For 9 films with (001) faces that contain aluminium, the table gives the mean nearest-neighbour distance and density of states near the Fermi level as calculated with PBE in the unnamed plane-wave code.

| crystal | crystal structure | film | mean nearest-neighbour distance (Å) | DOS within 0.2 eV of the Fermi level (states/eV per atom) |
|---|---|---|---|---|
| Al(001) | fcc | 8.1 Å | 2.8574 | 0.4 |
| Al2Mo3Ge4(001) | – | 12 Å, Al at the surface | 2.6599 | 0.8 |
| Al5GaCo(001) | – | 13 Å, Ga at the surface | 2.6030 | 0.5 |
| Al3Cu2Ag(001) | – | 13 Å, Ag at the surface | 2.5728 | 0.3 |
| AlGa3Pt2(001) | – | 8 Å, Al at the surface | 2.5683 | 0.3 |
| Al6Cu4Ag2Pt3(001) | – | 13 Å, Ag at the surface | 2.5620 | 0.3 |
| Al3Cu2Au(001) | – | 13 Å, Au at the surface | 2.5385 | 0.3 |
| Al2Co(001) | I4/mmm | 4.1 Å | 2.5201 | 1.4 |
| Al5CoCu(001) | – | 13 Å, Cu at the surface | 2.4885 | 0.4 |

Across the table, the density of states near the Fermi level gives no clear indication of the mean nearest-neighbour distance. Among these crystals, Al(001) has the largest mean nearest-neighbour distance, at 2.8574 Å, and Al5CoCu(001) the smallest mean nearest-neighbour distance, at 2.4885 Å.